Gap between filled and empty levels, substitution energy and change in volume per atom of 8 point defects in crystals that contain niobium, from r2SCAN+D3(BJ)-ATM calculations in the unnamed plane-wave code.

```
crystal    crystal structure                      defect  gap between filled and empty levels (eV)  substitution energy (eV)  change in volume (%)
KNbO3                   Amm2  Ta-doped, cell of 40 atoms                                      2.45                     -0.73                 -0.31
NbInO4                  P2/c  Ga-doped, cell of 24 atoms                                      3.75                     -0.05                 -3.11
NbPS4                    I-4  Mo-doped, cell of 48 atoms                                      0.00                      1.12                 -0.45
Mg3Nb6O11              P-3m1  Mo-doped, cell of 40 atoms                                      0.19                      1.49                 -0.46
HfNb3O6                  R-3  La-doped, cell of 40 atoms                                      0.16                      1.78                  2.74
LiNb3O8                 Cmcm  Zn-doped, cell of 48 atoms                                      0.00                      2.49                  0.19
LiNbO2              P6_3/mmc   P-doped, cell of 32 atoms                                      0.00                      6.45                  5.47
Nb2O5                   C2/c  Ge-doped, cell of 28 atoms                                      0.85                      6.47                 -1.82
```

Crystals with a larger change in volume per atom mostly have a smaller gap between filled and empty levels. Against the trend, Ta-doped KNbO3 has a larger change in volume per atom than Mo-doped Mg3Nb6O11, -0.31 % against -0.46 %, while its gap between filled and empty levels of 2.45 eV is larger than the 0.19 eV of Mo-doped Mg3Nb6O11. All defects are neutral. Energies assume exchange of atoms with the pure elements.